Calculated values of band gaps for 10 crystals that contain aluminium follow. Method: PBE+D3(BJ). Program: GPAW 26.7.0. Before these calculations, each structure was relaxed with PBEsol. Unlike the other columns, the mean atomic mass follows directly from the formula.

```
crystal,structure,band gap (eV),mean atomic mass (u)
AlGaTlSb3,Imm2,0.00,111
AlGa2Bi3,P-3m1,0.00,132
AlGa5As3P2N,Pm,0.00,56
Al5Ga5As2C6,P3m1,0.00,39
Al2SbP,P3m1,0.29,52
Al2In5N7,C2,0.59,52
AlGaAg2S4,I-4,1.49,55
AlGa3P4,I-42m,1.67,45
AlGaO3,R3c,3.97,29
Al2O3,R-3c,6.14,20
```

Where the mean atomic mass is higher, the band gap is usually smaller. One case against the trend: for AlGaAg2S4 the mean atomic mass is 55 u and the band gap is 1.49 eV, for Al5Ga5As2C6 the mean atomic mass is 39 u and the band gap is 0.00 eV. The higher mean atomic mass here comes with the larger band gap.

Band gaps from PBE+D3(BJ) are typically underestimated relative to measurement.